# Table of mean nearest-neighbour distance, lattice parameter c and effective electron mass for crystals of space group C222_1 that contain oxygen

For 6 crystals of space group C222_1 that contain oxygen, the table gives the mean nearest-neighbour distance, lattice parameter c and effective electron mass, all calculated in GPAW at the PBEsol level.

| crystal | mean nearest-neighbour distance (Å) | c (Å) | electron mass (mₑ) |
|---|---|---|---|
| SiGeO4 | 1.660 | 6.9957 | 0.52 |
| Na2ZnSiO4 | 1.846 | 7.1131 | 0.42 |
| Na2ZnGeO4 | 1.924 | 7.3236 | 0.36 |
| SnSiO4 | 1.693 | 7.4690 | 0.54 |
| Na2ZnPbO4 | 2.048 | 7.5653 | 0.29 |
| SiCO4 | 1.427 | 6.2309 | 0.57 |

There is a general tendency here: the mean nearest-neighbour distance is mostly larger where the lattice parameter c is larger. Not every pair fits. The lattice parameter c of SnSiO4 is larger than that of Na2ZnSiO4 (7.4690 Å against 7.1131 Å), and still the mean nearest-neighbour distance of SnSiO4 is smaller (1.693 Å against 1.846 Å). Na2ZnPbO4 comes out on top for lattice parameter c with 7.5653 Å, while SiCO4 sits at the bottom with 6.2309 Å.